Calculated values of work function and density of states near the Fermi level for 18 films with (001) faces follow. Method: PBEsol. Program: VASP 6.6.1. Geometries come from a prior relaxation with PBE.

```
crystal,crystal structure,film,work function (eV),DOS within 0.2 eV of the Fermi level (states/eV per atom)
NiPdGe(001),P4/nmm,6.3 Å,4.507,0.133
HfC(001),rock salt,11.6 Å,4.282,0.150
Hf3Ti2C5(001),–,"12 Å, Ti at the surface",4.924,0.183
ScSb(001),rock salt,8.8 Å,4.228,0.200
HfN(001),rock salt,15.9 Å,2.402,0.324
NbC(001),rock salt,13.5 Å,3.776,0.352
TaAl12(001),Im-3,7.7 Å,4.212,0.404
ZrN(001),rock salt,9.2 Å,2.283,0.435
VC(001),rock salt,4.2 Å,4.033,0.498
Al4Ni3(001),C2/m,13.7 Å,4.473,0.544
AuSn4(001),Ccce,13.3 Å,4.301,0.568
LaSe(001),rock salt,12.2 Å,2.585,0.678
Sc3Ag4Au2(001),–,"14 Å, Au at the surface",4.931,0.710
NbW(001),P2_1/m,21.2 Å,3.778,0.759
HfNi4As2(001),P4_2/mnm,9.4 Å,4.627,0.814
ZrTe(001),Pnma,14.1 Å,3.836,0.818
SrSi(001),Cmcm,6.1 Å,3.046,1.088
Fe2CuAuBi2(001),–,"8 Å, Bi at the surface",3.905,1.121
```

The density of states near the Fermi level ranges from 0.133 states/eV per atom for NiPdGe(001) to 1.121 states/eV per atom for Fe2CuAuBi2(001). The density of states near the Fermi level and the work function show no clear relation in this table.